The minimum optical phonon frequency and longitudinal speed of sound of crystals of four elements

This table contains the minimum optical phonon frequency and longitudinal speed of sound of 8 crystals of four elements. All values were obtained from calculations with PET-MAD-S 1.6 in UPET.

| crystal | min. optical phonon at Γ (cm⁻¹) | longitudinal speed of sound (km/s) |
|---|---|---|
| HfNb2VN4 (P-6m2) | 121.0 | 7.27 |
| NbWAsC (Pmma) | 92.3 | 5.20 |
| Zr2HfTi2N5 (R-3m) | 89.5 | 7.22 |
| Ca3Ag3AsP2 (P-62m) | 73.8 | 4.87 |
| ScAlBiN3 (P3m1) | 61.5 | 6.21 |
| TiCrBi2O8 (I-4) | 59.8 | 5.07 |
| GeSn2Te2Se (P3m1) | 43.8 | 2.95 |
| AlIn2Sb2N (C2/m) | 15.3 | 3.10 |

On the whole, the minimum optical phonon frequency is higher where the longitudinal speed of sound is higher. Zr2HfTi2N5 departs from this tendency: its longitudinal speed of sound is higher than that of NbWAsC (7.22 km/s against 5.20 km/s), yet its minimum optical phonon frequency is lower (89.5 cm⁻¹ against 92.3 cm⁻¹).